## Computed volume per atom, elastic constant C44 and c-axis lattice thermal conductivity at 300 K for crystals of space group I-4m2 that contain sulfur

This table gives calculated values, not measured ones: the volume per atom, elastic constant C44 and c-axis lattice thermal conductivity at 300 K of 14 crystals of space group I-4m2 that contain sulfur, obtained with PBEsol in VASP.

```json
[
  {"crystal": "Mg3SeS2", "volume per atom (Å³)": 23.678, "C44 (GPa)": 26, "c-axis lattice thermal conductivity at 300 K (W/(m K))": 9},
  {"crystal": "Mg2CdS3", "volume per atom (Å³)": 23.251, "C44 (GPa)": 27, "c-axis lattice thermal conductivity at 300 K (W/(m K))": 6},
  {"crystal": "Cd2HgSeS2", "volume per atom (Å³)": 26.155, "C44 (GPa)": 24, "c-axis lattice thermal conductivity at 300 K (W/(m K))": 1},
  {"crystal": "Zn2CdS3", "volume per atom (Å³)": 20.998, "C44 (GPa)": 37, "c-axis lattice thermal conductivity at 300 K (W/(m K))": 10},
  {"crystal": "Zn3SeS2", "volume per atom (Å³)": 20.254, "C44 (GPa)": 44, "c-axis lattice thermal conductivity at 300 K (W/(m K))": 14},
  {"crystal": "MgZn2Se2S", "volume per atom (Å³)": 22.448, "C44 (GPa)": 29, "c-axis lattice thermal conductivity at 300 K (W/(m K))": 8},
  {"crystal": "Hg3TeS2", "volume per atom (Å³)": 28.365, "C44 (GPa)": 16, "c-axis lattice thermal conductivity at 300 K (W/(m K))": 0},
  {"crystal": "Mg3Te2S", "volume per atom (Å³)": 29.270, "C44 (GPa)": 18, "c-axis lattice thermal conductivity at 300 K (W/(m K))": 4},
  {"crystal": "MgHg2S3", "volume per atom (Å³)": 24.446, "C44 (GPa)": 24, "c-axis lattice thermal conductivity at 300 K (W/(m K))": 1},
  {"crystal": "Cd3Te2S", "volume per atom (Å³)": 30.828, "C44 (GPa)": 20, "c-axis lattice thermal conductivity at 300 K (W/(m K))": 3},
  {"crystal": "Cd3SeS2", "volume per atom (Å³)": 25.907, "C44 (GPa)": 24, "c-axis lattice thermal conductivity at 300 K (W/(m K))": 7},
  {"crystal": "Mg2Zn3SeS4", "volume per atom (Å³)": 21.112, "C44 (GPa)": 26, "c-axis lattice thermal conductivity at 300 K (W/(m K))": 7},
  {"crystal": "Zn2CdSeS2", "volume per atom (Å³)": 22.047, "C44 (GPa)": 34, "c-axis lattice thermal conductivity at 300 K (W/(m K))": 10},
  {"crystal": "ZnCd2S3", "volume per atom (Å³)": 22.821, "C44 (GPa)": 30, "c-axis lattice thermal conductivity at 300 K (W/(m K))": 8}
]
```

In general, the elastic constant C44 falls as the volume per atom rises, although not in every case. ZnCd2S3 departs from this tendency: its volume per atom is larger than that of Mg2Zn3SeS4 (22.821 Å³ against 21.112 Å³), yet its elastic constant C44 is higher (30 GPa against 26 GPa). Cd3Te2S and Hg3TeS2 also depart from the tendency: Cd3Te2S has the larger volume per atom (30.828 Å³ against 28.365 Å³), yet its elastic constant C44 is higher (20 GPa against 16 GPa). Zn3SeS2 has the highest elastic constant C44 in the table, at 44 GPa, and Hg3TeS2 the lowest, at 16 GPa.